## Density of states near the Fermi level and defect formation energy in a set of point defects in crystals that contain platinum

The table below lists the density of states near the Fermi level and defect formation energy of 10 point defects in crystals that contain platinum, as calculated with r2SCAN+D3(BJ) in VASP 6.6.1.

| crystal | crystal structure | defect | DOS within 0.4 eV of the Fermi level (states/eV per atom) | defect formation energy (eV) |
|---|---|---|---|---|
| ZrPtTeSe3 | P3m1 | Zr interstitial, cell of 25 atoms | 0.45 | -1.51 |
| Pt2SnSe6 | P-3m1 | O interstitial, cell of 37 atoms | 0.10 | -0.38 |
| TiNb2PtS8 | P3m1 | O interstitial, cell of 37 atoms | 0.35 | -0.36 |
| PtTe2 | CdI2 type | O interstitial, cell of 28 atoms | 0.31 | -0.20 |
| PtSeS | P3m1 | O interstitial, cell of 37 atoms | 0.11 | -0.04 |
| Pt5Te2Se8 | P-3m1 | Pt interstitial, cell of 46 atoms | 0.29 | 1.30 |
| PtSnSe4 | P-3m1 | Sn-on-Se antisite (next to 3 Sn), cell of 24 atoms | 0.21 | 1.67 |
| PtTeS | P-3m1 | S-on-Pt antisite (next to 6 S), cell of 24 atoms | 0.32 | 2.02 |
| HfPtTe2Se2 | P3m1 | Te interstitial, cell of 25 atoms | 0.31 | 2.80 |
| Zr2Pt3Se7S3 | P3m1 | Zr vacancy (next to 6 Se), cell of 44 atoms | 0.26 | 8.11 |

Of all the entries, the Zr interstitial in ZrPtTeSe3 shows the highest density of states near the Fermi level (0.45 states/eV per atom) and the O interstitial in Pt2SnSe6 the lowest (0.10 states/eV per atom). Knowing the density of states near the Fermi level of a crystal in the table gives little indication of its defect formation energy. A mean density of states near the Fermi level of 0.34 states/eV per atom is found for the 5 entries that contain tellurium, against 0.21 states/eV per atom for the rest of the table.